The table below gives maximum atomic spin moment and gap between filled and empty levels for 7 point defects in crystals that contain oxygen. All values were obtained from SCAN calculations carried out in VASP. The calculations start from structures that had been relaxed with PBEsol.

```
crystal,crystal structure,defect,max. spin moment of an atom (μB),gap between filled and empty levels (eV)
MgTiO3,R-3,"Al-doped, cell of 40 atoms",0.1,0.00
ScInSi2O7,C2,"N-doped, cell of 33 atoms",0.6,1.60
Al2O3,C2/m,"Al vacancy (6-fold site), cell of 29 atoms",0.6,0.09
Li2H2SeO5,P2_1,10% N,0.6,1.76
SnPbB2O6,R-3,"B vacancy, cell of 39 atoms",0.2,0.00
LaNbO4,I4_1/a,"La vacancy, cell of 23 atoms",0.5,0.00
Si2GeO6,C2,"Ge vacancy, cell of 35 atoms",0.8,0.24
```

A larger gap between filled and empty levels is mostly accompanied by a larger maximum atomic spin moment in this set, though not in every case. Compared with the Ge vacancy in Si2GeO6, Li2H2SeO5 with 10% N has a larger gap between filled and empty levels (1.76 eV versus 0.24 eV) but a maximum atomic spin moment that is smaller (0.6 μB versus 0.8 μB), contrary to the general tendency.